# Computed density of states near the Fermi level and formation energy of crystals of two elements

We calculated density of states near the Fermi level and formation energy for 12 crystals of two elements. The method was PBEsol. The program was GPAW. The results are listed below.

| crystal | DOS within 0.2 eV of the Fermi level (states/eV per atom) | formation energy (eV/atom) |
|---|---|---|
| MnSi (P6_3/mmc) | 0.96 | 0.3108 |
| HfTa (R-3m) | 1.37 | 0.2234 |
| Cu2Rh (CdI2 type) | 0.80 | 0.0442 |
| SnSb (Pmna) | 0.50 | 0.0345 |
| RhMo2 (fluorite) | 1.13 | 0.8052 |
| Fe5Ni (C2/m) | 1.11 | 0.0382 |
| HfSi2 (Cmcm) | 0.23 | -0.6577 |
| Au3Bi2 (P-3m1) | 0.49 | 0.0239 |
| MnCo (WC type) | 1.28 | -0.0289 |
| Sc2In (P6_3/mmc) | 1.36 | -0.4383 |
| Ga4W (Immm) | 0.31 | 0.2248 |
| Cu3Au5 (I4/mmm) | 0.29 | -0.0141 |

The formation energy ranges from -0.6577 eV/atom for HfSi2 to 0.8052 eV/atom for RhMo2. The densities of states near the Fermi level and the formation energies in this table are not clearly related. HfTa and Sc2In are close in density of states near the Fermi level (1.37 states/eV per atom and 1.36 states/eV per atom). They are far apart in formation energy (0.2234 eV/atom and -0.4383 eV/atom).